For 9 crystals of two elements, the minimum direct gap, density and volume per atom were calculated with revPBE in SIESTA 5.4.2 and are given in the table. The mean atomic mass column follows directly from each formula.

\begin{tabular}{lrrrrr}
\hline
crystal & structure & mean atomic mass (u) & minimum direct gap (eV) & density (g/cm³) & volume per atom (Å³) \\
\hline
CsCl & CsCl type & 84.2 & 5.1 & 3.697 & 37.807 \\
AlAs & wurtzite & 51.0 & 1.8 & 3.508 & 24.119 \\
BeTe & zinc blende & 68.3 & 3.7 & 4.975 & 22.797 \\
Si2Ge & P-3m1 & 42.9 & 0.9 & 3.216 & 22.170 \\
Na2O & Pn-3m & 20.7 & 0.7 & 1.549 & 22.141 \\
ZnS & P3m1 & 48.7 & 2.2 & 3.815 & 21.208 \\
TiO2 & P3\_221 & 26.6 & 3.4 & 2.178 & 20.296 \\
ZnO & wurtzite & 40.7 & 1.1 & 5.393 & 12.528 \\
ZrO2 & P4\_2/nmc & 41.1 & 4.0 & 5.787 & 11.786 \\
\hline
\end{tabular}

Where the mean atomic mass is higher, the volume per atom is mostly larger too. The tendency fails for ZrO2 and Na2O. Although ZrO2 has the higher mean atomic mass (41.1 u against 20.7 u), its volume per atom is smaller (11.786 Å³ against 22.141 Å³). The mean volume per atom is 16.688 Å³ among the 4 crystals that contain oxygen and 25.620 Å³ among the rest. The largest volume per atom in the table belongs to CsCl (37.807 Å³), the smallest to ZrO2 (11.786 Å³).